Point defects in crystals that contain zirconium and their calculated change in volume per atom and distance to the site's neighbours

Calculations with SevenNet-l3i5 in SevenNet 0.13.0 supply the change in volume per atom and distance to the site's neighbours of the 8 point defects in crystals that contain zirconium shown below.

| crystal | crystal structure | defect | change in volume (%) | mean distance to neighbours (Å) |
|---|---|---|---|---|
| ZrMo2 | I4_1/amd | 25% Sc, −0.8% biaxial strain in the (001) plane | -0.40 | 3.18 |
| Zr3Sn | Pm-3n | 25% Ge | -2.61 | 3.07 |
| ZrV2 | cubic Laves | W-doped, cell of 24 atoms | -1.55 | 2.99 |
| ZrHfCN | R3m | 12.5% Pb | 2.10 | 2.49 |
| Zr3HfC4 | P4/mmm | Sc-doped, cell of 32 atoms | -0.10 | 2.37 |
| ZrHfO4 | Cmmm | La-doped, cell of 24 atoms | 4.54 | 2.35 |
| ZrTaCN | R3m | 25% Nb, +4.5% biaxial strain in the (0001) plane | 0.22 | 2.31 |
| Zr4HfTi2N7 | Cm | 7.14% C | 0.63 | 2.24 |

Of the crystals in the table, La-doped ZrHfO4 has the largest change in volume per atom, at 4.54 %, and Zr3Sn with 25% Ge the smallest, at -2.61 %. A tendency is apparent: the change in volume per atom is mostly smaller in those crystals where the distance to the site's neighbours is larger. The tendency does not hold for ZrHfCN with 12.5% Pb and ZrTaCN with 25% Nb. With a distance to the site's neighbours of 2.49 Å, ZrHfCN with 12.5% Pb lies above ZrTaCN with 25% Nb at 2.31 Å, yet the change in volume per atom of ZrHfCN with 12.5% Pb is larger, with 2.10 % against 0.22 %. Averaged over the 4 crystals that contain hafnium, the change in volume per atom amounts to 1.79 %. For the others, the average is -1.08 %.